Defect formation energy and density of states near the Fermi level of point defects in crystals that contain aluminium from calculation

This table holds calculated values, not measured ones: the defect formation energy and density of states near the Fermi level of 18 point defects in crystals that contain aluminium, obtained with PBE in Quantum ESPRESSO.

```
crystal     crystal structure                                                                  defect  defect formation energy (eV)  DOS within 0.4 eV of the Fermi level (states/eV per atom)
AlRu                CsCl type                                     Al-on-Ru antisite, cell of 32 atoms                        -1.117                                                      0.651
AlGaAsN                   R3m                                     Al-on-Ga antisite, cell of 28 atoms                        -0.730                                                      0.155
AlIn2SbP2                I4mm                                        H interstitial, cell of 31 atoms                        -0.203                                                      0.251
Al3Ag                     P-1                                     Al-on-Ag antisite, cell of 32 atoms                         0.044                                                      0.356
AlInSbP                   R3m                                     Al-on-Sb antisite, cell of 28 atoms                         0.078                                                      0.330
Al2NiCu                P4/mmm                                            Cu vacancy, cell of 31 atoms                         0.408                                                      0.269
Al                        hcp  Al vacancy, −2.4% biaxial strain in the (0001) plane, cell of 35 atoms                         0.437                                                      0.382
Al3CuPt                  P3m1             Cu-on-Al antisite (next to 3 Cu and 3 Pt), cell of 30 atoms                         0.491                                                      0.215
Al6Cu                    C2/m                   Al vacancy (next to 10 Al and 2 Cu), cell of 27 atoms                         0.574                                                      0.388
Al2CoCu                P4/mmm                                     Cu-on-Co antisite, cell of 32 atoms                         0.791                                                      0.396
MnAlAu2               Heusler                                            Au vacancy, cell of 31 atoms                         0.941                                                      0.414
Ti4AlMo2Sn               R-3m                                     Ti-on-Sn antisite, cell of 32 atoms                         1.155                                                      0.850
Al5CuWMo               P4/mmm                                     Cu-on-Mo antisite, cell of 32 atoms                         1.208                                                      0.276
SrAl2Si2                P-3m1                                     Sr-on-Al antisite, cell of 45 atoms                         1.740                                                      0.179
Al3Ni2                  P-3m1                             Al vacancy (11-fold site), cell of 29 atoms                         1.965                                                      0.373
AlGaIn2Sb4               P3m1                              In vacancy (site 2 of 2), cell of 31 atoms                         2.026                                                      0.281
Nb2AlC               P6_3/mmc                                            Al vacancy, cell of 31 atoms                         3.183                                                      0.470
NbAlRu2               Heusler                                     Ru-on-Al antisite, cell of 32 atoms                         3.313                                                      0.353
```

In this table I see no clear relation between the defect formation energy and the density of states near the Fermi level. The density of states near the Fermi level ranges from 0.155 states/eV per atom for the Al-on-Ga antisite in AlGaAsN to 0.850 states/eV per atom for the Ti-on-Sn antisite in Ti4AlMo2Sn.

The defects are neutral, and their energies are for atoms exchanged with the pure elements.